The table below lists the change in volume per atom, substitution energy and distance to the site's neighbours of 8 point defects in crystals that contain scandium, all calculated with r2SCAN in the unnamed code.

| crystal | crystal structure | defect | change in volume (%) | substitution energy (eV) | mean distance to neighbours (Å) |
|---|---|---|---|---|---|
| YScPt2Bi2 | P-4m2 | Sn-doped, cell of 24 atoms | -0.48 | -0.360 | 2.7501 |
| Sc4In3N7 | C2/m | Sn-doped, cell of 28 atoms | -0.33 | 1.161 | 2.2320 |
| Sc3Ga2InN6 | Cm | O-doped, cell of 24 atoms | 0.11 | -2.189 | 2.2747 |
| ScTlS2 | P6_3/mmc | Sn-doped, +1% biaxial strain in the (0001) plane, cell of 32 atoms | 0.38 | 4.846 | 2.6453 |
| LuScPt2Bi2 | R3m | Zn-doped, cell of 24 atoms | 1.23 | 3.441 | 2.8966 |
| Sc2InN3 | P-3m1 | Pb-doped, +3% biaxial strain in the (0001) plane, cell of 24 atoms | 1.50 | 2.813 | 2.4162 |
| Sc3AlN4 | R-3m | Pb-doped, cell of 32 atoms | 1.61 | 8.046 | 2.2916 |
| YSc2N3 | Cmcm | Ge-doped, cell of 24 atoms | 5.72 | 6.062 | 2.5366 |

The change in volume per atom spans from -0.48 % for Sn-doped YScPt2Bi2 up to 5.72 % for Ge-doped YSc2N3. As a rule, though not without exceptions, a crystal with a higher substitution energy in this table also has a larger change in volume per atom. An exception to this trend shows up with Sn-doped ScTlS2 and Pb-doped Sc2InN3. Although Sn-doped ScTlS2 has the higher substitution energy of the two (4.846 eV against 2.813 eV), its change in volume per atom is smaller, at 0.38 % against 1.50 %. The energies below are for neutral defects, taking the pure elements as the source and sink of atoms.